For this sheet I ran PBEsol calculations in VASP 6.6.1 on 10 crystals that contain aluminium. The table gives the resulting formation energy and band gap. I did not calculate the mean atomic mass. It is fixed by the chemical formula alone. Some of these crystals exist only on paper, and calculations like mine do not show which of them can be made.

| crystal | formation energy (eV/atom) | mean atomic mass (u) | band gap (eV) |
|---|---|---|---|
| AlGaB2O6 (R32) | -2.5260 | 21.43 | 4.581 |
| YAlGaN3 (Imm2) | -0.9806 | 37.94 | 1.520 |
| Al4NiCu3 (Pmmm) | -0.3203 | 44.66 | 0.000 |
| Ti2AlCu (I4/mmm) | -0.2505 | 46.57 | 0.000 |
| AlGa5P6 (R3) | -0.4248 | 46.79 | 1.411 |
| AlCu3 (P2_1/m) | -0.1088 | 54.41 | 0.000 |
| AlIn2SbN2 (Pm) | -0.1261 | 67.73 | 0.000 |
| AlGa3SbAs3 (R3m) | -0.2577 | 72.83 | 0.226 |
| AlIn3As2P2 (C2) | -0.2717 | 72.90 | 0.645 |
| AlCo2Ir (P4/mmm) | -0.2236 | 84.27 | 0.000 |

The 4 crystals that contain gallium have a mean band gap of 1.935 eV. For the others the mean is 0.107 eV. The band gap and the formation energy tend to move in opposite directions: where the band gap is larger, the formation energy is mostly lower. The tendency does not hold for AlGa3SbAs3 and Al4NiCu3: although the band gap of AlGa3SbAs3 (0.226 eV) is larger than that of Al4NiCu3 (0.000 eV), the formation energy of AlGa3SbAs3 (-0.2577 eV/atom) is higher than that of Al4NiCu3 (-0.3203 eV/atom).